Using the unnamed code at the r2SCAN+rVV10 level, we calculated the gap between filled and empty levels, maximum atomic spin moment and distance to the site's neighbours of 6 cobalt-doped crystals. The table summarizes the results.

| crystal | crystal structure | defect | gap between filled and empty levels (eV) | max. spin moment of an atom (μB) | mean distance to neighbours (Å) |
|---|---|---|---|---|---|
| GeO2 | P4_12_12 | Co-doped, cell of 24 atoms | 1.468 | 3.1 | 1.78 |
| MgAl2O4 | Cmcm | Co-doped, cell of 70 atoms | 1.135 | 3.0 | 1.99 |
| S | P3_221 | Co-doped, cell of 27 atoms | 0.706 | 2.2 | 2.21 |
| ZnS | P6_3mc | Co-doped, cell of 32 atoms | 1.657 | 2.4 | 2.29 |
| GaSe | P-6m2 | Co-doped, cell of 32 atoms | 0.272 | 2.0 | 2.36 |
| MoSe2 | P6_3/mmc | Co-doped, cell of 24 atoms | 0.000 | 1.8 | 2.48 |

The largest distance to the site's neighbours belongs to Co-doped MoSe2 (2.48 Å), the smallest to Co-doped GeO2 (1.78 Å). In most cases, the maximum atomic spin moment is smaller where the distance to the site's neighbours is larger. Co-doped ZnS departs from this trend: its distance to the site's neighbours of 2.29 Å exceeds the 2.21 Å of Co-doped S, yet its maximum atomic spin moment of 2.4 μB is larger than the 2.2 μB of Co-doped S.